This table holds the calculated Fermi velocity and density of states near the Fermi level of 16 crystals of two elements. The calculations were done in GPAW at the r2SCAN level. Before these calculations, all structures were relaxed with LDA. The mean atomic mass in the table is not a calculated result. It follows directly from the formula.

```
crystal,mean Fermi velocity (×10⁵ m/s),DOS within 0.2 eV of the Fermi level (states/eV per atom),mean atomic mass (u)
TiRu (CsCl type),7.837,0.23,74.47
Ag3Au (Cmmm),12.878,0.26,130.15
NbSi2 (I4/mmm),7.290,0.28,49.69
InAg2 (R3m),11.107,0.29,110.19
TaC (zinc blende),7.703,0.31,96.48
CoSi2 (fluorite),7.945,0.32,38.37
GaP (NiAs type),7.527,0.32,50.35
GaSi (rock salt),14.391,0.38,48.90
GaSi (NiAs type),12.739,0.39,48.90
RuSi2 (fluorite),6.223,0.67,52.41
AgMo (WC type),6.314,0.69,101.91
TiMo (Cmmm),5.069,1.02,71.91
Ta3Mo (P4/mmm),5.812,1.04,159.70
TiMo (R-3m),4.473,1.07,71.91
Ti3Hg (Cu3Au type),2.449,1.13,86.05
TiMo (CsCl type),4.637,1.57,71.91
```

In most cases, the crystal with the higher density of states near the Fermi level has the lower Fermi velocity. This does not hold for GaSi (NiAs type) and NbSi2. The density of states near the Fermi level of GaSi (NiAs type) is higher (0.39 states/eV per atom against 0.28 states/eV per atom), but its Fermi velocity of 12.739 ×10⁵ m/s is higher than the 7.290 ×10⁵ m/s of NbSi2.